For 9 crystals of four elements I give here the densities of states near the Fermi level. The values come from my own calculations with LDA, run in FLEUR. Before these calculations I relaxed the crystal structures with a different method, r2SCAN+rVV10. Of the quantities listed, only the mean atomic mass is not a calculated value, because it is given by the formula.

```
crystal     structure  DOS within 0.2 eV of the Fermi level (states/eV per atom)  mean atomic mass (u)
GaBPN            P3m1                                                      0.167                 31.38
InSbAsP           R3m                                                      0.170                 85.62
SnBiSbTe4         R3m                                                      0.232                137.12
WSnSe2S2         P3m1                                                      0.255                 87.44
SnBiSbSe4         R3m                                                      0.344                109.33
WPbSe2S2         P3m1                                                      0.362                102.18
ScGaGe2Te5       P3m1                                                      0.381                 99.77
ReMoSe2S2        P3m1                                                      0.628                 84.04
TaReSe2S2        P3m1                                                      0.730                 98.20
```

Knowing the mean atomic mass of a crystal in this table tells little about its density of states near the Fermi level. Taking only the 4 crystals that contain sulfur, I get a mean density of states near the Fermi level of 0.494 states/eV per atom. For the rest the mean is 0.259 states/eV per atom. ScGaGe2Te5 and TaReSe2S2 have nearly the same mean atomic mass, 99.77 u and 98.20 u, but clearly different densities of states near the Fermi level: 0.381 states/eV per atom and 0.730 states/eV per atom.